## Calculated band gaps for crystals of space group P-31m

For 9 crystals of space group P-31m, band gaps were calculated with vdW-DF-C09 in SIESTA 5.4.2, and the table gives the results. Structures come from an earlier relaxation with PBEsol. The mean atomic masses are fixed by the formulas and were not calculated.

```
crystal,mean atomic mass (u),band gap (eV)
Ta2N,125.30,0.000
Nb2N,66.61,0.000
CdPbSb4O12,55.48,1.764
SrPbSb4O12,54.10,2.423
ZnPbSb4O12,52.87,1.840
CaPbSb4O12,51.46,2.447
MgPbSb4O12,50.59,2.255
V2N,38.63,0.000
AlGaCu2O4,35.97,1.516
```

Knowing the mean atomic mass of a crystal here says little about its band gap. The band gap averages 2.041 eV among the 6 crystals that contain oxygen and 0.000 eV among the rest.